Below are the gap between filled and empty levels, change in volume per atom and maximum atomic spin moment of 8 point defects in crystals that contain oxygen. All values were calculated at the PBEsol+U level with SIESTA 5.4.2.

\begin{tabular}{lrrrrr}
\hline
crystal & crystal structure & defect & gap between filled and empty levels (eV) & change in volume (\%) & max. spin moment of an atom (μB) \\
\hline
Li2Ti6O13 & C2/m & 7.69\% N & 0.000 & 0.834 & 0.627 \\
ZrHf2TiO8 & Pmm2 & 6.25\% N & 0.144 & 0.798 & 0.778 \\
Li4H3BrO3 & P2\_1/m & 12.5\% Co & 0.659 & -1.044 & 1.867 \\
CdTiO3 & R-3 & 16.7\% N & 0.164 & 1.635 & 0.635 \\
ZnSnO3 & R-3 & Fe-doped, cell of 40 atoms & 0.000 & -1.748 & 3.816 \\
CsCuO2 & Cmcm & 12.5\% Zn & 0.411 & 0.389 & 0.224 \\
Zr2N2O & Immm & 10\% V, +3\% biaxial strain in the (100) plane & 1.353 & -1.968 & 0.991 \\
TiO2 & I4\_1/amd & In-doped, +2.4\% biaxial strain in the (001) plane, cell of 24 atoms & 0.000 & 3.695 & 0.083 \\
\hline
\end{tabular}

Crystals with a larger maximum atomic spin moment tend to have a smaller change in volume per atom, although the trend is not strict. An exception is CdTiO3 with 16.7% N: its maximum atomic spin moment (0.635 μB) is larger than that of CsCuO2 with 12.5% Zn (0.224 μB), yet its change in volume per atom (1.635 %) is larger than that of CsCuO2 with 12.5% Zn (0.389 %). The maximum atomic spin moment ranges from 0.083 μB for In-doped TiO2 to 3.816 μB for Fe-doped ZnSnO3. For the 4 crystals that contain titanium, the maximum atomic spin moment averages 0.531 μB. The remaining crystals average 1.724 μB.